## Values of densities of states near the Fermi level obtained for crystals of four elements

Using VASP with TPSS, the densities of states near the Fermi level were computed for 15 crystals of four elements. The table below summarises the results. Before these calculations, the structures had been relaxed using r2SCAN. Unlike the other columns, the mean atomic mass was taken from the formula rather than calculated.

```
crystal	DOS within 0.2 eV of the Fermi level (states/eV per atom)	mean atomic mass (u)
SrNbAl2O6 (R32)	0.470	33.0
KZr2AlO6 (Fm-3m)	0.464	34.5
Sr2TiRuO6 (P4/mmm)	0.328	42.0
LaNi2B2C (I4/mmm)	0.379	48.3
Sr2NbPbO6 (P4/mmm)	0.057	57.1
Cr2TlBiO6 (Pmm2)	0.376	61.3
LaRh2B2C (I4/mmm)	0.368	63.1
PdWMoSi3 (Amm2)	0.740	78.4
Zr3Ge2PbC2 (Cmm2)	0.549	81.3
BiP3Te4Se2 (Imm2)	0.486	97.0
Zn2SnTe2Se (P-3m1)	0.181	97.3
Zr2AlRh4Pb (R-3m)	0.606	103.5
Cd2SnTe2Se (P-3m1)	0.156	113.0
Hg2SnTe2Se (P-3m1)	0.285	142.3
NbPtIrW5 (Pmm2)	1.056	174.9
```

Knowing the mean atomic mass of a crystal in this table gave little indication of its density of states near the Fermi level. The density of states near the Fermi level ranged from 0.057 states/eV per atom for Sr2NbPbO6 to 1.056 states/eV per atom for NbPtIrW5. The series Zn2SnTe2Se 0.181 states/eV per atom, Cd2SnTe2Se 0.156 states/eV per atom, Hg2SnTe2Se 0.285 states/eV per atom differed only in one element, taken from successive rows of the same group, yet the density of states near the Fermi level went up at some steps and down at others.